A table of volume per atom and density for crystals that contain gallium

The 8 crystals that contain gallium in the table were treated with BEEF-vdW in VASP 6.6.1, and their volume per atom and density are given as calculated. The column of mean atomic mass is fixed by the composition and does not depend on the calculations.

```
crystal             volume per atom (Å³)  density (g/cm³)  mean atomic mass (u)
Nb2GaC (P6_3/mmc)                   14.6            7.592                 66.89
GaP (zinc blende)                   21.0            3.977                 50.35
GaP (wurtzite)                      21.0            3.976                 50.35
GaF (zinc blende)                   24.1            3.051                 44.36
GaAs (zinc blende)                  24.1            4.975                 72.32
GaAs (wurtzite)                     24.2            4.969                 72.32
GaAgSe2 (I-42d)                     26.4            5.268                 83.88
GaSb (zinc blende)                  30.6            5.187                 95.74
```

No crystal in the table exceeds GaSb in volume per atom, at 30.6 Å³, and none falls below Nb2GaC, at 14.6 Å³. Crystals with a higher mean atomic mass tend to have a larger volume per atom as well.

One departure from this trend concerns Nb2GaC and GaF. Although the mean atomic mass of Nb2GaC is higher (66.89 u versus 44.36 u), its volume per atom is smaller (14.6 Å³ versus 24.1 Å³). The volume per atom increases steadily down the group in GaP (zinc blende) 21.0 Å³, GaAs (zinc blende) 24.1 Å³, GaSb 30.6 Å³.